Shear modulus and lattice parameter b of crystals of space group P2/m

Using SevenNet with SevenNet-l3i5+D3(BJ), we obtained the shear modulus and lattice parameter b of 6 crystals of space group P2/m, listed in the table below.

```
crystal,shear modulus (GPa),b (Å)
SiGeSn2O8,112.0,3.02
Sc5AlN6,137.6,3.12
Sc5GaN6,127.6,3.15
Sc5InN6,126.5,3.19
RbY2AgF8,24.6,4.00
Bi4Se3S3,15.4,4.08
```

In most pairs of crystals, the one with the larger lattice parameter b has the lower shear modulus. An exception appears between Sc5GaN6 (lattice parameter b 3.15 Å, shear modulus 127.6 GPa) and SiGeSn2O8 (lattice parameter b 3.02 Å, shear modulus 112.0 GPa). The lattice parameter b is larger for Sc5GaN6, but its shear modulus is higher. Among the 3 crystals that contain scandium, the lattice parameter b averages 3.15 Å. Outside this group the average is 3.70 Å. At the top of the lattice parameter b range stands Bi4Se3S3 with 4.08 Å. At the bottom stands SiGeSn2O8 with 3.02 Å. Going down the group in the series Sc5AlN6 3.12 Å, Sc5GaN6 3.15 Å, Sc5InN6 3.19 Å, the lattice parameter b increases at every step.